This table gathers 9 films with (100) faces and gives the electron affinity, ionisation energy, minimum direct gap and surface energy of each, as PBEsol predicts them in Quantum ESPRESSO.

\begin{tabular}{lrrrrrr}
\hline
crystal & crystal structure & film & electron affinity (eV) & ionisation energy (eV) & minimum direct gap (eV) & surface energy (J/m²) \\
\hline
BAsO4(100) & I-4 & 9.0 Å & 5.35 & 8.5 & 3.126 & 1.40 \\
RbGeCl3(100) & P2\_1/m & 10.9 Å & 2.18 & 5.9 & 3.743 & 0.12 \\
Zn3SeS2(100) & Imm2 & 9.6 Å & 3.71 & 5.9 & 2.173 & 0.48 \\
HgCdTe2(100) & Pmn2\_1 & 4.6 Å & 3.48 & 5.4 & 1.891 & 0.17 \\
AlGa2As2P(100) & I-4m2 & 7.9 Å & 4.20 & 5.2 & 1.454 & 0.77 \\
AlGa4As4P(100) & Imm2 & 6.0 Å & 4.96 & 5.2 & 0.482 & 0.80 \\
Pb2SeS(100) & Pmn2\_1 & 4.3 Å & 3.23 & 4.8 & 1.760 & 0.26 \\
Zr4As4C(100) & I4/mmm & 4.6 Å & 3.78 & 4.4 & 0.570 & 0.68 \\
LaZnSbO(100) & P4/nmm & 4.2 Å & 3.04 & 3.6 & 0.546 & 0.68 \\
\hline
\end{tabular}

Where the electron affinity is larger, the surface energy tends to be higher too. The trend does not hold for HgCdTe2(100) and LaZnSbO(100). The electron affinity of HgCdTe2(100) (3.48 eV) exceeds that of LaZnSbO(100) (3.04 eV), while the surface energy of HgCdTe2(100) (0.17 J/m²) is lower than the 0.68 J/m² of LaZnSbO(100). No crystal here has a surface energy above that of BAsO4(100), 1.40 J/m², and none falls below that of RbGeCl3(100), 0.12 J/m². The 4 crystals that contain arsenic have a mean surface energy of 0.91 J/m², while the others average 0.34 J/m².